Calculated Fermi velocity and density of states near the Fermi level for crystals of two elements

For 11 crystals of two elements, the table gives the Fermi velocity and density of states near the Fermi level as calculated with PBEsol in Elk. Before these calculations, the structures had been relaxed with another method, r2SCAN.

```
crystal,structure,mean Fermi velocity (×10⁵ m/s),DOS within 0.2 eV of the Fermi level (states/eV per atom)
TaPt,CsCl type,4.478,1.358
PaN,wurtzite,1.864,1.323
PtIr,Cmmm,5.576,1.217
RuW,Imma,3.170,1.081
VRu,Imma,3.534,0.921
IrRu,R-3m,6.909,0.913
Ta2Ag,Fmmm,4.439,0.685
InSb,rock salt,9.974,0.642
YTe,rock salt,7.571,0.602
YS,NiAs type,4.687,0.549
SiGe,rock salt,13.833,0.441
```

Looking at the Fermi velocity column, the highest value belongs to SiGe (13.833 ×10⁵ m/s) and the lowest to PaN (1.864 ×10⁵ m/s). A higher Fermi velocity mostly goes with a lower density of states near the Fermi level in this table. The tendency does not hold for TaPt and RuW: TaPt has the higher Fermi velocity, 4.478 ×10⁵ m/s against 3.170 ×10⁵ m/s, but a higher density of states near the Fermi level, 1.358 states/eV per atom against 1.081 states/eV per atom. With almost equal Fermi velocity, 4.478 ×10⁵ m/s for TaPt and 4.439 ×10⁵ m/s for Ta2Ag, the two crystals still differ clearly in density of states near the Fermi level, 1.358 states/eV per atom against 0.685 states/eV per atom.